## Table of formation energy and density for crystals of space group Pm

Table below has 12 crystals of space group Pm. Columns: formation energy and density. All values calculated with PBEsol in VASP.

```
crystal        formation energy (eV/atom)  density (g/cm³)
ZrHf3Ti2N6                          -1.95            10.34
Zr4HfWN6                            -1.66             9.87
TaNbW2O8                            -2.30             9.39
HfTi2IrSi4                          -0.70             8.14
Cu3TeSe                             -0.07             7.53
Ti3WSi2Ge2                          -0.41             7.30
GaAgSeS                             -0.27             6.38
Ga3In3Sb5P                          -0.10             5.51
Ti8Si5Ge3                           -0.59             5.22
AlIn7Sb3As2P3                       -0.14             5.20
AlBSbAs                              0.20             4.71
CrFeB7C                             -0.12             4.61
```

Largest value of formation energy is for AlBSbAs (0.20 eV/atom). Smallest is for TaNbW2O8 (-2.30 eV/atom). Where the formation energy is higher, the density is mostly lower. Cu3TeSe and Ti8Si5Ge3 go against this. Formation energy: -0.07 eV/atom for Cu3TeSe, -0.59 eV/atom for Ti8Si5Ge3. Density: 7.53 g/cm³ for Cu3TeSe, 5.22 g/cm³ for Ti8Si5Ge3. So Cu3TeSe has the higher formation energy but the higher density. A further exception is Ga3In3Sb5P versus AlIn7Sb3As2P3. Ga3In3Sb5P has formation energy -0.10 eV/atom and density 5.51 g/cm³. AlIn7Sb3As2P3 has formation energy -0.14 eV/atom and density 5.20 g/cm³. The higher formation energy goes with the higher density here too. Mean formation energy for the 3 crystals that contain tungsten: -1.46 eV/atom. For the rest: -0.42 eV/atom. Some of these crystals exist only on paper. Whether all of them can be made is not shown by these calculations.